Calculated values of the mean nearest-neighbour distance, density, band gap and formation energy for 11 crystals of space group Pmmm that contain oxygen are collected in the table. The calculations used WC in SIESTA 5.4.2.

| crystal | mean nearest-neighbour distance (Å) | density (g/cm³) | band gap (eV) | formation energy (eV/atom) |
|---|---|---|---|---|
| NbWO5 | 1.92 | 6.3 | 0.0 | -2.42 |
| Re3MoO12 | 1.87 | 6.6 | 0.0 | -1.80 |
| BaSrMnCoO5 | 2.07 | 6.1 | 0.0 | -2.23 |
| BaSrTiVO6 | 2.10 | 5.8 | 0.0 | -3.19 |
| BaSrCoNiO5 | 2.04 | 6.2 | 0.0 | -1.97 |
| HfWO4 | 2.02 | 10.0 | 0.0 | -2.68 |
| W3MoO12 | 1.91 | 6.3 | 0.3 | -2.12 |
| SiGeSn2O8 | 1.92 | 6.0 | 0.5 | -1.71 |
| BaSrZrTiO6 | 2.16 | 5.7 | 2.2 | -3.44 |
| BaSrTiSnO6 | 2.15 | 6.2 | 2.3 | -2.85 |
| BaSrHfTiO6 | 2.16 | 6.9 | 2.3 | -3.49 |

In most cases, a crystal with a higher formation energy has a smaller mean nearest-neighbour distance. Compare BaSrCoNiO5 with NbWO5. The formation energy of BaSrCoNiO5 is higher (-1.97 eV/atom against -2.42 eV/atom), while its mean nearest-neighbour distance is larger (2.04 Å against 1.92 Å).